Calculated densities of states near the Fermi level for crystals of space group P4/mmm

Logged here are 9 crystals of space group P4/mmm with their densities of states near the Fermi level, computed at the LDA level using Elk 10.4.9. Before these calculations, all structures were relaxed with PBE. The mean atomic mass given in the table is simply taken from the formula of each crystal.

| crystal | DOS within 0.2 eV of the Fermi level (states/eV per atom) | mean atomic mass (u) |
|---|---|---|
| LaPd2As2 | 0.38 | 100 |
| Sn2SN | 0.63 | 71 |
| HfNb3 | 1.51 | 114 |
| CdSnSeS | 0.19 | 86 |
| NbRh | 0.84 | 98 |
| V2SiC | 0.76 | 35 |
| Hf2SN | 0.52 | 101 |
| Nb2SiC | 0.53 | 56 |
| Ni2HgSi | 0.35 | 87 |

Of the crystals listed, HfNb3 has the highest density of states near the Fermi level, at 1.51 states/eV per atom, whilst CdSnSeS has the lowest, at 0.19 states/eV per atom. As far as this table goes, knowing the mean atomic mass of a crystal tells one little about its density of states near the Fermi level. Taking only the 3 crystals that contain niobium gives a mean density of states near the Fermi level of 0.96 states/eV per atom. The rest of the table gives 0.47 states/eV per atom.